The table lists the maximum atomic spin moment and density of states near the Fermi level of 10 point defects in crystals that contain manganese, as calculated with r2SCAN in the unnamed code. Prior to these calculations, the structures were relaxed with PBEsol.

```
crystal,crystal structure,defect,max. spin moment of an atom (μB),DOS within 0.4 eV of the Fermi level (states/eV per atom)
LiMnPd2,Heusler,"Li vacancy, cell of 31 atoms",4.1,0.2
MnNi2Sb,Heusler,"Sn-doped, cell of 32 atoms",3.8,0.5
MgMnMo2N4,P-3m1,"Cd-doped, cell of 32 atoms",2.7,0.3
LiMg6MnO8,P4/mmm,"O vacancy (next to 4 Mg and 2 Mn), cell of 31 atoms",3.4,0.0
Mn3Fe3Co2,P-4m2,"Ag-doped, cell of 32 atoms",3.3,0.7
MnSb,NiAs type,"Ni-doped, cell of 32 atoms",3.5,0.4
MnInO3,P6_3/mmc,"Cd-doped, cell of 30 atoms",3.2,0.1
Mn2NiAuSb2,R3m,"Mn vacancy (4-fold site), cell of 23 atoms",4.0,0.3
Mn2IrGe,F-43m,25% Sb,3.5,0.8
Hf2Mn,Fd-3m,"Hf vacancy (14-fold site), cell of 23 atoms",2.6,0.9
```

No clear relation between the density of states near the Fermi level and the maximum atomic spin moment is apparent in this table. With 0.9 states/eV per atom, the density of states near the Fermi level of the Hf vacancy in Hf2Mn is the highest in the table. That of the O vacancy in LiMg6MnO8, 0.0 states/eV per atom, is the lowest.